### Results for crystals of space group P31m that contain sulfur: lattice parameter a, longitudinal speed of sound and Poisson's ratio

The table lists lattice parameter a, longitudinal speed of sound and Poisson's ratio for 12 crystals of space group P31m that contain sulfur, calculated with MACE-MPA-0 in MACE 0.3.16.

| crystal | a (Å) | longitudinal speed of sound (km/s) | Poisson's ratio |
|---|---|---|---|
| Li4CS6O | 5.66 | 5.766 | 0.276 |
| Mg2Zn3CdS6 | 6.87 | 5.204 | 0.327 |
| Zn3Be3TeSe3S2 | 6.71 | 5.018 | 0.282 |
| MgZn3Cd2S6 | 6.91 | 4.791 | 0.330 |
| Zn3Be3Te2Se3S | 6.86 | 4.641 | 0.287 |
| Mg3Cd3SeS5 | 7.21 | 4.375 | 0.364 |
| NaLi2Ga3Se3S3 | 6.36 | 4.178 | 0.307 |
| Zn6Cd6TeSe2S9 | 7.10 | 4.146 | 0.333 |
| Zn6Cd6Te2SeS9 | 7.15 | 4.060 | 0.334 |
| Mg3Cd3Se5S | 7.46 | 3.950 | 0.341 |
| Na2LiGa3Se3S3 | 6.40 | 3.877 | 0.328 |
| Zn6Te5S | 7.44 | 3.804 | 0.304 |

The Poisson's ratio and the lattice parameter a tend to rise together: a higher Poisson's ratio usually comes with a larger lattice parameter a. MgZn3Cd2S6 and Zn6Te5S go against this. The Poisson's ratio is 0.330 for MgZn3Cd2S6 and 0.304 for Zn6Te5S, while the lattice parameter a is 6.91 Å for MgZn3Cd2S6 and 7.44 Å for Zn6Te5S, so MgZn3Cd2S6 has the smaller lattice parameter a despite its higher Poisson's ratio. The 6 crystals that contain cadmium have a mean Poisson's ratio of 0.338. The others average 0.297.